The values in the following table, the densities of states near the Fermi level of 8 crystals of three elements, were obtained from r2SCAN calculations in VASP 6.6.1. Before these calculations, the structures were relaxed with PBE, which is not the method used for the values themselves. The mean atomic mass in the table is not a result of the calculations but follows directly from the formula.

```
crystal           DOS within 0.2 eV of the Fermi level (states/eV per atom)  mean atomic mass (u)
TiMoN (Cmmm)                                                            0.7                  52.6
Ni3PtSi2 (P-3m1)                                                        0.5                  71.2
NbW2Mo3 (Cmm2)                                                          0.5                 124.7
HfW3N4 (Cmmm)                                                           0.5                  98.3
Li3TlTe3 (Pm-3m)                                                        0.4                  86.9
HfNb2N3 (I4/mmm)                                                        0.4                  67.7
TiNiSi4 (R-3m)                                                          0.3                  36.5
Zn2TeSe (P-6m2)                                                         0.2                  84.3
```

The mean atomic mass does not follow the density of states near the Fermi level in any clear way here.